Calculated density, volume per atom and band gap of crystals that contain caesium

Each row is one of 9 crystals that contain caesium, and the columns give its density, volume per atom and band gap as calculated with PBEsol using Quantum ESPRESSO.

| crystal | structure | density (g/cm³) | volume per atom (Å³) | band gap (eV) |
|---|---|---|---|---|
| CsK3Ag4F12 | P422 | 4.64 | 16.29 | 0.000 |
| CsSbO3 | cubic perovskite | 7.08 | 14.19 | 0.000 |
| CsTlOs4O12 | I-4m2 | 8.32 | 14.31 | 0.000 |
| CsTiBr3 | P6_3/mmc | 4.67 | 29.88 | 0.000 |
| Cs2MnH3F3 | Fmm2 | 3.71 | 18.91 | 1.512 |
| Cs2HgSe | Heusler | 6.04 | 37.49 | 1.668 |
| CsKH2 | P4/mmm | 2.69 | 26.86 | 1.755 |
| CsAlS2 | Fd-3m | 2.88 | 32.33 | 1.822 |
| CsLi3Br4 | Pm-3m | 3.18 | 30.90 | 2.951 |

Start with the extremes: the density is highest for CsTlOs4O12, at 8.32 g/cm³, and lowest for CsKH2, at 2.69 g/cm³. In most cases a crystal with a higher density than another has a smaller band gap. CsK3Ag4F12 and Cs2HgSe break the rule: Cs2HgSe has a higher density (6.04 g/cm³ against 4.64 g/cm³) and still a larger band gap (1.668 eV against 0.000 eV).